Computed maximum atomic spin moment and band gap on the k-point mesh across crystals of space group I4/mmm

Using VASP with r2SCAN, the maximum atomic spin moment and band gap on the k-point mesh were calculated for 10 crystals of space group I4/mmm, and the table below gives the values. Structural relaxation had already been done with PBE+U, and the calculations use those structures. A gap below 0.1 eV counts as zero. As for the mean atomic mass, it follows from the formula rather than from the calculations.

```
crystal      max. spin moment of an atom (μB)  gap on the k-point mesh (eV)  mean atomic mass (u)
Sr5Ni2BiO10                               0.9                          0.00                 51.36
Ba2SrV2O6                                 1.8                          0.00                 50.92
Sr5Co2MoO10                               2.6                          0.00                 45.11
Sr3Mn2O7                                  2.8                          0.84                 40.39
Ca2CoSbO6                                 3.0                          0.75                 35.68
Sr5Cr3O10                                 3.4                          0.00                 41.89
K2LiMnF6                                  3.7                          0.71                 25.41
Sr2FeSb2O6                                3.9                          0.00                 51.87
KNa2Mn2F7                                 4.6                          2.85                 27.33
Li2Nb2MnO7                                4.6                          1.86                 30.55
```

The 4 crystals that contain manganese have a mean band gap on the k-point mesh of 1.56 eV, the others one of 0.12 eV. Where the band gap on the k-point mesh is larger, the mean atomic mass is mostly lower. An exception to the tendency is found in Sr3Mn2O7 and K2LiMnF6, where the band gap on the k-point mesh is larger for Sr3Mn2O7 (0.84 eV versus 0.71 eV) while the mean atomic mass of Sr3Mn2O7 is higher (40.39 u versus 25.41 u).